### Outward shift of the neighbours, maximum shift of a host atom and maximum gap near the Fermi level of point defects in crystals that contain tungsten

This table covers 7 point defects in crystals that contain tungsten. The columns give outward shift of the neighbours, maximum shift of a host atom and maximum gap near the Fermi level, calculated with PBE+D3(BJ) using GPAW.

| crystal | crystal structure | defect | mean outward shift of neighbours (Å) | max. shift of a host atom (Å) | max. gap near the Fermi level (eV) |
|---|---|---|---|---|---|
| W2SeS3 | P3m1 | Se-on-W antisite (next to 6 S), cell of 24 atoms | 0.07 | 0.123 | 0.416 |
| WMoSe4 | P-6m2 | Se vacancy (next to 3 W), −1.6% biaxial strain in the (0001) plane, cell of 23 atoms | -0.08 | 0.098 | 0.661 |
| WMo2S6 | Cm | Mo vacancy (site 1 of 2), cell of 26 atoms | -0.01 | 0.093 | 0.627 |
| W2Se3S | P-3m1 | Se vacancy (site 1 of 3), cell of 35 atoms | -0.08 | 0.089 | 0.742 |
| W4Se5S3 | Pm | S-on-W antisite (site 2 of 4), cell of 24 atoms | 0.03 | 0.076 | 0.343 |
| WMoSe3S | P3m1 | W-on-Mo antisite, cell of 24 atoms | 0.00 | 0.006 | 0.706 |
| WMoTeSe3 | P3m1 | Mo-on-W antisite (next to 6 Se), cell of 36 atoms | 0.00 | 0.005 | 0.628 |

The largest maximum gap near the Fermi level belongs to the Se vacancy in W2Se3S. The smallest belongs to the S-on-W antisite in W4Se5S3. As a tendency, a larger outward shift of the neighbours goes with a smaller maximum gap near the Fermi level. The W-on-Mo antisite in WMoSe3S and the Mo vacancy in WMo2S6 go against the tendency. The outward shift of the neighbours is larger for the W-on-Mo antisite in WMoSe3S, at 0.00 Å against -0.01 Å. Its maximum gap near the Fermi level is still larger, at 0.706 eV against 0.627 eV. For the 4 crystals that contain molybdenum, the mean maximum gap near the Fermi level is 0.655 eV. For the rest it is 0.500 eV.